Maximum gap near the Fermi level, change in volume per atom and distance to the site's neighbours of tantalum-doped crystals that contain tellurium

Below are calculated values of maximum gap near the Fermi level, change in volume per atom and distance to the site's neighbours for 6 tantalum-doped crystals that contain tellurium. The calculations used rev-vdW-DF2 in VASP 6.6.1.

| crystal | crystal structure | defect | max. gap near the Fermi level (eV) | change in volume (%) | mean distance to neighbours (Å) |
|---|---|---|---|---|---|
| WMoTe4 | P-6m2 | Ta-doped, −1.5% biaxial strain in the (0001) plane, cell of 24 atoms | 0.70 | -0.061 | 2.76 |
| WMoTe2SeS | Cm | Ta-doped, cell of 24 atoms | 0.55 | 0.410 | 2.66 |
| MoTe2 | P6_3/mmc | Ta-doped, +1% biaxial strain in the (0001) plane, cell of 24 atoms | 0.51 | -1.298 | 2.77 |
| WMoTe2Se2 | P3m1 | Ta-doped, cell of 24 atoms | 0.50 | 0.381 | 2.67 |
| WMo3Te4S4 | Pm | Ta-doped, cell of 24 atoms | 0.43 | 0.584 | 2.61 |
| Mo2Te2SeS | P3m1 | Ta-doped, cell of 24 atoms | 0.26 | 0.605 | 2.62 |

Of all entries, Ta-doped Mo2Te2SeS shows the largest change in volume per atom (0.605 %). The smallest change in volume per atom belongs to Ta-doped MoTe2 (-1.298 %). Where the change in volume per atom is larger, the distance to the site's neighbours is mostly smaller. Ta-doped Mo2Te2SeS and Ta-doped WMo3Te4S4 do not fit the tendency. The change in volume per atom is 0.605 % for Ta-doped Mo2Te2SeS and 0.584 % for Ta-doped WMo3Te4S4. The distance to the site's neighbours is 2.62 Å for Ta-doped Mo2Te2SeS and 2.61 Å for Ta-doped WMo3Te4S4, so the distance to the site's neighbours of Ta-doped Mo2Te2SeS is larger. Split the table into the 3 crystals that contain sulfur and the rest. The mean change in volume per atom is 0.533 % for the first group and -0.326 % for the second.